Maximum zone-centre phonon frequency without LO shift, formation energy and minimum optical phonon frequency in crystals of space group Cmmm that contain oxygen

I ran PBEsol calculations in CP2K 2026.2 on 9 crystals of space group Cmmm that contain oxygen to get their maximum zone-centre phonon frequency without LO shift, formation energy and minimum optical phonon frequency. The table gives the results.

| crystal | max. phonon at Γ, no LO shift (cm⁻¹) | formation energy (eV/atom) | min. optical phonon at Γ (cm⁻¹) |
|---|---|---|---|
| TiCO4 | 866.0 | -1.07 | -742 |
| BiVO4 | 694.3 | -1.59 | -421 |
| Ca2I2O | 362.8 | -2.02 | -56 |
| Sr2I2O | 360.2 | -2.08 | -32 |
| TiGeO4 | 789.7 | -2.38 | 99 |
| TiWO4 | 673.3 | -2.53 | 67 |
| AlWO4 | 871.3 | -2.56 | 183 |
| Ta2O5 | 845.1 | -3.00 | 21 |
| HfSiO4 | 852.1 | -3.06 | 172 |

I see the minimum optical phonon frequency and the formation energy moving in opposite directions in most cases: a crystal with a higher minimum optical phonon frequency usually has a lower formation energy. TiGeO4 does not fit this: its minimum optical phonon frequency is higher than that of Ta2O5 (99 cm⁻¹ against 21 cm⁻¹), yet its formation energy is higher (-2.38 eV/atom against -3.00 eV/atom). Of all entries, TiCO4 comes out with the highest formation energy (-1.07 eV/atom), while HfSiO4 has the lowest (-3.06 eV/atom). A negative value in this table of phonon frequencies stands for an imaginary frequency. I take that to mean the structure is not stable in this form.